Table of effective electron mass and volume per atom for crystals of three elements

For each of the 8 crystals of three elements below, the effective electron mass and volume per atom were calculated with LDA, using VASP 6.6.1.

```
crystal   structure  electron mass (mₑ)  volume per atom (Å³)
LiNbO2     P6_3/mmc               1.622                   9.1
GdGa3O6          R3               0.302                  10.4
Ta2Zn4O9      P-3c1               0.509                  10.6
Ge2SiN4      P2_1/m               0.362                  11.5
AlPO4        C222_1               0.544                  14.3
GaIn4P5          Cm               0.060                  23.7
K3NaS2        Fd-3m               0.302                  28.0
HgPbSe2        P3m1               0.123                  32.3
```

- HgPbSe2 has the largest volume per atom in the table, at 32.3 Å³, while LiNbO2 has the smallest, at 9.1 Å³.
- On the whole, the volume per atom tends to be smaller where the effective electron mass is larger.
- The tendency does not hold for AlPO4 and GdGa3O6. Although AlPO4 has a larger effective electron mass (0.544 mₑ, against 0.302 mₑ for GdGa3O6), its volume per atom of 14.3 Å³ is larger than the 10.4 Å³ of GdGa3O6.
- Crystals that contain oxygen, of which there are 4, have a mean volume per atom of 11.1 Å³. The rest average 23.9 Å³.